For 13 crystals that contain gallium, the Young's modulus, elastic constant C13 and formation energy were calculated with PET-MAD-S 1.6 using UPET, and the results are collected in the following table.

| crystal | Young's modulus (GPa) | C13 (GPa) | formation energy (eV/atom) |
|---|---|---|---|
| GaBiN2 (P4/mmm) | 216 | 105 | 0.669 |
| Ga13C2 (R-3m) | 93 | 41 | 0.137 |
| GaInSb2 (R-3m) | 60 | 46 | 0.019 |
| AlGa2InSb4 (P3m1) | 66 | 23 | -0.217 |
| Ga5InSb6 (P3m1) | 67 | 24 | -0.225 |
| GaIn6Sb7 (R3m) | 56 | 25 | -0.229 |
| Ga3P2N (P3m1) | 146 | 50 | -0.338 |
| AlGa2As2N (P3m1) | 111 | 49 | -0.358 |
| AlGa3TlP5 (R3m) | 106 | 38 | -0.396 |
| Ga5In3P8 (P3m1) | 104 | 33 | -0.423 |
| AlGa2SbP2 (I-4m2) | 102 | 49 | -0.437 |
| GaInSe3 (P6_3/mmc) | 49 | 36 | -0.500 |
| LiGaS2 (P3m1) | 51 | 20 | -1.091 |

Crystals with a higher Young's modulus tend to have a higher elastic constant C13 as well, although the relation is not strict. A case that does not fit is that of AlGa2InSb4 and GaInSe3. The Young's modulus is 66 GPa for AlGa2InSb4 and 49 GPa for GaInSe3, and the elastic constant C13 is 23 GPa and 36 GPa, so the crystal with the higher Young's modulus here has the lower elastic constant C13. The 3 crystals that contain nitrogen have a mean Young's modulus of 158 GPa, compared with 75 GPa for the others.